The table below covers 7 crystals of space group Fm-3m that contain platinum. The volume per atom and density in it were calculated with PBE, using the unnamed plane-wave code. Unlike the other values, the mean atomic mass doesn't come from a calculation. The formula fixes it.

\begin{tabular}{lrrr}
\hline
crystal & volume per atom (Å³) & density (g/cm³) & mean atomic mass (u) \\
\hline
CaPtCl6 & 32.8 & 2.84 & 56 \\
Cs2CaPtC6N6 & 24.4 & 2.80 & 41 \\
Rb2AuPtC6N6 & 23.9 & 3.13 & 45 \\
Pt & 18.6 & 17.38 & 195 \\
Al2Pt & 17.5 & 7.87 & 83 \\
Pt6IrGe & 15.5 & 19.26 & 179 \\
PtIr3 & 15.2 & 21.01 & 193 \\
\hline
\end{tabular}

If you sort by density, the volume per atom mostly goes down, so a higher density tends to come with a smaller volume per atom. If you compare CaPtCl6 with Cs2CaPtC6N6, it goes against the trend. CaPtCl6 has the higher density (2.84 g/cm³ against 2.80 g/cm³), and still its volume per atom (32.8 Å³) is larger than that of Cs2CaPtC6N6 (24.4 Å³). So the density follows from two numbers, the mean atomic mass and the volume per atom. Divide the first by the second, in u and Å³, and multiply by 1.6605 to get g/cm³. The volume per atom spans from 15.2 Å³ for PtIr3 up to 32.8 Å³ for CaPtCl6.